For 11 single layers, the minimum direct gap and energy above the bulk were calculated with r2SCAN+D3(BJ) using GPAW 26.7.0, and the results are collected in the table.

| crystal | minimum direct gap (eV) | energy above the bulk (J/m²) |
|---|---|---|
| GaInTe2 | 1.81 | 0.240 |
| Ga3In3Se4S2 | 2.23 | 0.249 |
| In4Se3S | 2.14 | 0.252 |
| GaIn2Se3 | 2.24 | 0.254 |
| GaIn5Se6 | 2.12 | 0.258 |
| GeSnS4 | 1.93 | 0.282 |
| GeSn2Se5S | 0.80 | 0.302 |
| CdSnS2 | 1.05 | 0.316 |
| HfPt3Se5S3 | 1.11 | 0.383 |
| TiS3 | 0.54 | 0.406 |
| Mo2SeS3 | 1.73 | 0.435 |

Of the crystals in the table, GaIn2Se3 had the largest minimum direct gap, at 2.24 eV, and TiS3 the smallest minimum direct gap, at 0.54 eV. The energy above the bulk and the minimum direct gap mostly ran in opposite directions: crystals with a higher energy above the bulk generally showed a smaller minimum direct gap. The tendency did not hold for GaIn2Se3 and GaInTe2. Although the energy above the bulk of GaIn2Se3 was higher (0.254 J/m², compared with 0.240 J/m²), its minimum direct gap came out larger (2.24 eV, compared with 1.81 eV). We compared the 5 crystals that contain indium with the rest: their mean minimum direct gap was 2.11 eV, compared with 1.19 eV for the others.